**Computed electron affinity and band gap of single layers**

For 11 single layers, the electron affinity and band gap were calculated with revPBE using PySCF, and the results are collected in the table. The crystal structures had been relaxed beforehand with PBE.

```
crystal   electron affinity (eV)  band gap (eV)
ZrSn3Se8                     5.9          0.214
ZrHf3Se8                     5.0          0.657
ZnHgCl4                      4.9          2.517
CrCl3                        4.7          1.929
CrI2Cl                       4.6          1.314
CrI3                         4.4          1.338
PtS2                         4.3          1.833
WMo3S8                       4.0          1.637
WMoS4                        3.9          1.687
BiSb3Te6                     3.9          0.638
W3MoS8                       3.8          1.743
```

The largest band gap in the table was found for ZnHgCl4 (2.517 eV), the smallest band gap for ZrSn3Se8 (0.214 eV). The values did not reveal any clear link between the electron affinity and the band gap. We compared the 3 crystals that contain chlorine with the rest: their mean band gap was 1.920 eV, compared with 1.218 eV for the others.